**A survey of band gaps in crystals of space group P2_1/c**

For 11 crystals of space group P2_1/c we collect here the band gaps, obtained from calculations with LDA in GPAW 26.7.0. The geometries used here come from an earlier relaxation with PBE. Only the mean atomic mass is not a calculated quantity here. It is determined by the chemical formula.

```
crystal  band gap (eV)  mean atomic mass (u)
Li2SO4            5.85                  15.7
SiGeO4            1.66                  27.5
YNbO4             2.09                  41.0
ZnGeN2            1.51                  41.5
CuP2              0.76                  41.8
YTaO4             2.60                  55.6
RhSi              0.00                  65.5
RuAs4             0.00                  80.2
PdTeSe            0.00                 104.3
CdSb4             0.00                 119.9
Pt2SiGe           0.00                 122.7
```

If we separate out the 4 crystals that contain oxygen, their mean band gap comes to 3.05 eV, while the rest average 0.32 eV. Crystals with a higher mean atomic mass mostly show a smaller band gap, even if a few do not follow this pattern. A counterexample is provided by YTaO4 and SiGeO4. With a mean atomic mass of 55.6 u, YTaO4 lies above SiGeO4 at 27.5 u, but its band gap, at 2.60 eV, is larger than the 1.66 eV found for SiGeO4.